## Values of band gaps calculated for crystals that contain aluminium

Calculations with WC, carried out in Quantum ESPRESSO, provided the band gaps of the 8 crystals that contain aluminium given in the table. Prior to these calculations, all structures had been relaxed with r2SCAN. The mean atomic mass is not a calculated quantity. It follows directly from the chemical formula.

```
crystal           band gap (eV)  mean atomic mass (u)
YSc3Al2N6 (Cm)             2.29                 30.15
Sc3AlN4 (P2/m)             0.19                 27.23
TaNb2Al7Cu2 (Cm)           0.00                 56.89
AlIn4As5 (R3m)             0.00                 86.09
AlIn2P2N (P3m1)            0.00                 55.43
Sc3Al2InN6 (Cm)            2.15                 32.31
AlBAs2 (P3m1)              0.23                 46.91
Al4CuRu (P4/mmm)           0.00                 45.42
```

Among the crystals in the table, 3 contain scandium. Their mean band gap is 1.54 eV, while that of the others is 0.05 eV. In general, a larger band gap is accompanied by a lower mean atomic mass. This trend is not followed by Sc3Al2InN6 and Sc3AlN4. For Sc3Al2InN6, the band gap is 2.15 eV and the mean atomic mass is 32.31 u, while for Sc3AlN4 they are 0.19 eV and 27.23 u. Thus the band gap of Sc3Al2InN6 is larger, but its mean atomic mass is higher. The calculations do not establish that each of these crystals can be made, and several are known only as hypothetical structures.